For 8 manganese-doped crystals that contain sulfur, we calculated the change in volume per atom and gap between filled and empty levels with PBEsol as implemented in the unnamed code.

```
crystal    crystal structure                                                                defect  change in volume (%)  gap between filled and empty levels (eV)
ZnS              zinc blende                                            Mn-doped, cell of 32 atoms                   0.4                                     1.706
MgZnCd2S4               P3m1                                            Mn-doped, cell of 32 atoms                   0.4                                     1.227
Cu2ZnSnS4              I-42m                                            Mn-doped, cell of 32 atoms                  -2.3                                     0.000
Cu2AgPS4               I-42m                                            Mn-doped, cell of 32 atoms                   0.7                                     0.251
Zn2CdHgS4               P3m1                                            Mn-doped, cell of 32 atoms                   0.4                                     0.642
ZnCdSeS                 Pmm2  Mn-doped, +0.75% biaxial strain in the (100) plane, cell of 32 atoms                   0.3                                     0.688
CrCuS2                   R3m                                            Mn-doped, cell of 28 atoms                  -1.3                                     0.000
Cd2TeS                  P3m1    Mn-doped, +3% biaxial strain in the (0001) plane, cell of 36 atoms                  -0.6                                     0.143
```

Averaged over the 3 crystals that contain copper, the gap between filled and empty levels is 0.084 eV, against 0.881 eV for the rest. Crystals with a larger gap between filled and empty levels tend to have a larger change in volume per atom as well. A departure from this pattern appears for Mn-doped ZnS and Mn-doped Cu2AgPS4. The gap between filled and empty levels is larger for Mn-doped ZnS (1.706 eV) than for Mn-doped Cu2AgPS4 (0.251 eV), yet the change in volume per atom is smaller for Mn-doped ZnS (0.4 %) than for Mn-doped Cu2AgPS4 (0.7 %).